# Crystals of space group P4/mmm: maximum zone-centre phonon frequency without LO shift and mean nearest-neighbour distance

Calculated here with PBEsol in VASP: maximum zone-centre phonon frequency without LO shift and mean nearest-neighbour distance of 8 crystals of space group P4/mmm, one row per crystal.

```
crystal	max. phonon at Γ, no LO shift (cm⁻¹)	mean nearest-neighbour distance (Å)
SrCaTi2O6	822.63	2.0942
RbLaSn2O6	710.53	2.1943
HfWC2	696.84	2.2180
Mg2SO	483.16	2.3782
Al7Si	337.15	2.7998
Ti2RuMo	331.60	2.6610
GaCu2Ag	199.30	2.5615
SrAg4Se2I2	197.98	2.7410
```

Sorting by mean nearest-neighbour distance roughly reverses the order by maximum zone-centre phonon frequency without LO shift, with a larger mean nearest-neighbour distance usually meaning a lower maximum zone-centre phonon frequency without LO shift. An exception is Al7Si against GaCu2Ag. Its mean nearest-neighbour distance is larger (2.7998 Å against 2.5615 Å), yet its maximum zone-centre phonon frequency without LO shift is higher (337.15 cm⁻¹ against 199.30 cm⁻¹). Range of mean nearest-neighbour distance: from 2.0942 Å for SrCaTi2O6 up to 2.7998 Å for Al7Si.